Calculated with LDA in FLEUR MaX-R8.1, the minimum direct gaps of 9 crystals that contain silver are collected in the table below. Relaxation of the crystal structures had been carried out with HSE06 beforehand. Unlike the other columns, the mean atomic mass is taken from the formula rather than calculated.

\begin{tabular}{lrr}
\hline
crystal & mean atomic mass (u) & minimum direct gap (eV) \\
\hline
Cs2AgBiCl6 (Fm-3m) & 80 & 2.65 \\
GaAgO2 (R-3m) & 52 & 1.80 \\
BaAgSeF (P4/nmm) & 86 & 1.04 \\
ScAgS2 (P3m1) & 54 & 1.67 \\
AgGaS2 (P3m1) & 60 & 0.97 \\
Cs2AgBiBr6 (Fm-3m) & 106 & 2.17 \\
ZnAg2SnS4 (I-4) & 66 & 0.39 \\
AlAgS2 (P3m1) & 50 & 1.67 \\
Mg2GaAgTe4 (I-42m) & 92 & 1.06 \\
\hline
\end{tabular}

No clear relation between minimum direct gap and mean atomic mass shows up in this table. Minimum direct gap ranges from 0.39 eV for ZnAg2SnS4 up to 2.65 eV for Cs2AgBiCl6.